The table below lists the density, formation energy and volume per atom of 9 crystals that contain gallium, all calculated with LDA in the unnamed plane-wave code.

| crystal | structure | density (g/cm³) | formation energy (eV/atom) | volume per atom (Å³) |
|---|---|---|---|---|
| Ga2AgAs2 | Cmmm | 7.1 | 0.12 | 18.489 |
| Ga4Sb3P | P-43m | 5.5 | -0.15 | 25.453 |
| K2Ga3 | I4/mmm | 3.8 | -0.19 | 25.300 |
| Ga2Cu2Se3S | P3m1 | 5.7 | -0.21 | 19.623 |
| AlGa4In3As8 | R3m | 5.4 | -0.26 | 24.007 |
| Ga4SbP3 | P-43m | 4.8 | -0.28 | 21.440 |
| La2ZnGaNi8 | P-6m2 | 8.8 | -0.38 | 13.866 |
| Al2Ga4PN5 | P3m1 | 5.0 | -0.77 | 12.054 |
| GaAgO2 | P3m1 | 6.9 | -1.13 | 12.636 |

Ga2AgAs2 gave the highest formation energy of all the crystals listed (0.12 eV/atom), and GaAgO2 gave the lowest formation energy (-1.13 eV/atom). Crystals with a larger volume per atom mostly had a higher formation energy as well. The tendency did not hold for AlGa4In3As8 and Ga2AgAs2. Although the volume per atom of AlGa4In3As8 was larger (24.007 Å³, compared with 18.489 Å³), its formation energy came out lower (-0.26 eV/atom, compared with 0.12 eV/atom).